In the table that follows, 9 crystals that contain gallium are listed together with their Poisson's ratio, Debye temperature and Young's modulus, as calculated with r2SCAN+D4 in the unnamed plane-wave code.

```
crystal	structure	Poisson's ratio	elastic Debye temperature (K)	Young's modulus (GPa)
GaIn3BiAs3	Amm2	0.297	218.1	64
GaIn3As4	P-43m	0.280	268.1	83
GaAlSb2	R3m	0.250	283.1	84
Al2GaInS6	R3	0.301	431.5	119
GaAs	zinc blende	0.234	351.6	119
GaAlP2	Pmn2_1	0.250	497.3	137
LuGaO3	R-3	0.336	431.3	192
Zn2AlGa2InO8	C2/m	0.302	571.1	224
Al2GaInO6	R3	0.289	685.2	286
```

- The highest Debye temperature in the table is found for Al2GaInO6 (685.2 K), and the lowest Debye temperature for GaIn3BiAs3 (218.1 K).
- The Young's modulus tends to be higher where the Debye temperature is higher.
- An exception is provided by Al2GaInS6 and LuGaO3. The Debye temperature is higher for Al2GaInS6, at 431.5 K compared with 431.3 K, yet the Young's modulus of Al2GaInS6 is lower, at 119 GPa compared with 192 GPa.
- Averaged over the 3 crystals that contain oxygen, the Debye temperature amounts to 562.5 K. For the rest of the table the corresponding mean is 341.6 K.